Computed elastic constant C11, Young's modulus and electron–phonon coupling constant for crystals that contain boron

With r2SCAN in the unnamed code, the elastic constant C11, Young's modulus and electron–phonon coupling constant were calculated for 9 crystals that contain boron, and the table collects the results.

| crystal | structure | C11 (GPa) | Young's modulus (GPa) | electron–phonon coupling λ |
|---|---|---|---|---|
| VB2 | P6/mmm | 718.8 | 597 | 0.319 |
| TiB2 | P6/mmm | 679.4 | 600 | 0.126 |
| HfB2 | P6/mmm | 621.2 | 572 | 0.135 |
| NbB2 | P6/mmm | 610.4 | 514 | 0.801 |
| ZrB2 | P6/mmm | 581.3 | 541 | 0.127 |
| HfVB2 | P4/mmm | 339.6 | 296 | 0.366 |
| Mo2BAs | P-6m2 | 338.8 | 337 | 0.418 |
| TiNbB | P3m1 | 310.7 | 179 | 0.378 |
| Ti2AlB | P6_3/mmc | 220.1 | 198 | 0.488 |

A higher Young's modulus mostly goes with a smaller electron–phonon coupling constant. A counterexample is NbB2, whose Young's modulus of 514 GPa is higher than the 179 GPa of TiNbB, while its electron–phonon coupling constant, 0.801, is larger than the 0.378 found for TiNbB. In the series TiB2 0.126, ZrB2 0.127, HfB2 0.135, one element descends its group and the electron–phonon coupling constant grows steadily.